For 18 crystals that contain arsenic we calculated the formation energy and maximum zone-centre phonon frequency without LO shift with PET-OMat-S in UPET, and the results are in the table below.

| crystal | structure | formation energy (eV/atom) | max. phonon at Γ, no LO shift (cm⁻¹) |
|---|---|---|---|
| Al6AsN5 | P3m1 | -1.12 | 810.88 |
| NiAs2 | Pa-3 | -0.24 | 265.24 |
| GaBiAsP | P3m1 | 0.00 | 328.33 |
| SnAs2Se4 | I-4m2 | -0.08 | 152.49 |
| In5B2As3P4 | R3m | 0.15 | 601.55 |
| LaGaAs | I-4m2 | -0.84 | 218.52 |
| CaAlAgAs2 | Pmmm | -0.13 | 235.63 |
| CaLiAs | P-6m2 | -0.91 | 438.25 |
| Cd3BiAs2N | P-6m2 | 0.29 | 337.37 |
| Al3In2As5 | R3m | -0.35 | 360.48 |
| Ga2InAs2P | I-4m2 | -0.29 | 320.93 |
| CaAs2C | R-3m | 0.20 | 1086.02 |
| Al3Ga3Sb4As2 | Pmm2 | -0.21 | 338.08 |
| Ga2InAsP2 | I-4m2 | -0.31 | 334.84 |
| Al4As3P | Amm2 | -0.51 | 390.23 |
| Al4Ga3Sb5As2 | R3m | -0.17 | 324.00 |
| Sc4InBAs6 | P3m1 | -0.46 | 533.64 |
| Sr2GaAsN4 | P4mm | -0.32 | 766.77 |

The highest formation energy in the table belongs to Cd3BiAs2N (0.29 eV/atom), the lowest formation energy to Al6AsN5 (-1.12 eV/atom). Sorting by maximum zone-centre phonon frequency without LO shift does not bring the formation energy into any recognisable order. The maximum zone-centre phonon frequency without LO shift hardly differs between Cd3BiAs2N (337.37 cm⁻¹) and Ga2InAsP2 (334.84 cm⁻¹). The formation energy does, though: 0.29 eV/atom for Cd3BiAs2N, -0.31 eV/atom for Ga2InAsP2.